Values of band gap and effective electron mass for crystals that contain tellurium

Below are 8 crystals that contain tellurium with their band gap and effective electron mass. The values come from calculations with RPBE, run in SIESTA. Before these calculations, all crystal structures had been relaxed with PBEsol. The mean atomic mass is fixed by the formula. It is not an output of the calculations. Calculated with RPBE, band gaps usually come out smaller than in measurement.

| crystal | structure | band gap (eV) | electron mass (mₑ) | mean atomic mass (u) |
|---|---|---|---|---|
| KAg2SbTe4 | I-42m | 0.364 | 0.51 | 111 |
| MgCd3Hg3Te7 | R3m | 0.421 | 0.04 | 133 |
| Cd3TeSeS | Pmm2 | 0.776 | 0.09 | 96 |
| Cd3Te2S | Imm2 | 0.878 | 0.09 | 104 |
| Zn4Cd4Te7Se | P3m1 | 1.186 | 0.09 | 105 |
| MgZn3CdTe5 | R3m | 1.384 | 0.12 | 97 |
| Mg4Cd4Te7Se | P3m1 | 1.512 | 0.13 | 95 |
| Na2TeO3 | Pma2 | 2.562 | 0.97 | 37 |

Of these crystals, Na2TeO3 has the largest band gap, at 2.562 eV. KAg2SbTe4 has the smallest band gap, at 0.364 eV. Crystals with a larger band gap mostly have a lower mean atomic mass. Zn4Cd4Te7Se and Cd3TeSeS go against this. The band gap of Zn4Cd4Te7Se is larger, 1.186 eV against 0.776 eV. Yet its mean atomic mass is higher, 105 u against 96 u.